**A computational survey of formation energy, volume per atom and density of states near the Fermi level in crystals of two elements**

This table collects PBE results for the formation energy, volume per atom and density of states near the Fermi level of 8 crystals of two elements. I performed the calculations with CP2K 2026.2. Note on the mass column: these values follow from the formulas and were not computed.

```
crystal,formation energy (eV/atom),volume per atom (Å³),DOS within 0.2 eV of the Fermi level (states/eV per atom),mean atomic mass (u)
Ag3Sn (Pmmn),-0.002,19.8,0.293,111
Sn7C (Cm),0.453,31.2,0.289,105
Zn2Pb (cubic Laves),0.108,21.3,0.464,113
NbC (Cmcm),-0.265,12.4,0.363,52
Ni4W (I4/m),-0.105,11.7,0.946,84
GaP (P4/mmm),0.323,16.7,0.511,50
Nb2W3 (C2/m),-0.051,16.7,0.509,147
MgO2 (fluorite),-1.036,10.5,1.133,19
```

In general, the volume per atom is larger where the formation energy is higher, although the trend is not strict. An exception: GaP has a higher formation energy than Ag3Sn (0.323 eV/atom against −0.002 eV/atom), yet its volume per atom of 16.7 Å³ is smaller than the 19.8 Å³ of Ag3Sn. The volume per atom ranges from 10.5 Å³ for MgO2 to 31.2 Å³ for Sn7C.